Bulk modulus, Young's modulus and lattice parameter b for crystals of space group P1 that contain selenium: calculated values

Below, the bulk modulus, Young's modulus and lattice parameter b are listed for 10 crystals of space group P1 that contain selenium. These values were obtained from calculations with PET-OMAD-S in UPET 0.3.1.

| crystal | bulk modulus (GPa) | Young's modulus (GPa) | b (Å) |
|---|---|---|---|
| Sc2GeTe2Se2 | 48.2 | 71 | 6.87 |
| InAgTeSe | 60.4 | 63 | 7.09 |
| Pd4Te3Se4S | 86.7 | 62 | 6.29 |
| Zn4Cd6TeSe3S6 | 59.5 | 56 | 8.15 |
| Zn2Cd3TeSeS3 | 57.7 | 56 | 8.20 |
| ZnHg2SeS2 | 60.0 | 52 | 7.06 |
| Al2CdTe2Se2 | 34.0 | 47 | 7.17 |
| ZnHgSnSeS3 | 30.8 | 44 | 5.65 |
| LiZnPTeSe3 | 22.8 | 28 | 6.38 |
| Na6AsPSe4S4 | 23.6 | 24 | 7.13 |

The lattice parameter b ranges from 5.65 Å for ZnHgSnSeS3 to 8.20 Å for Zn2Cd3TeSeS3. In this table, the bulk modulus does not follow the lattice parameter b in any clear way. A clear difference in bulk modulus (60.0 GPa against 23.6 GPa) is found between ZnHg2SeS2 and Na6AsPSe4S4, even though their lattice parameters b (7.06 Å and 7.13 Å) are close. Averaged over the 3 crystals that contain cadmium, the lattice parameter b comes to 7.84 Å. The other crystals give a mean of 6.64 Å.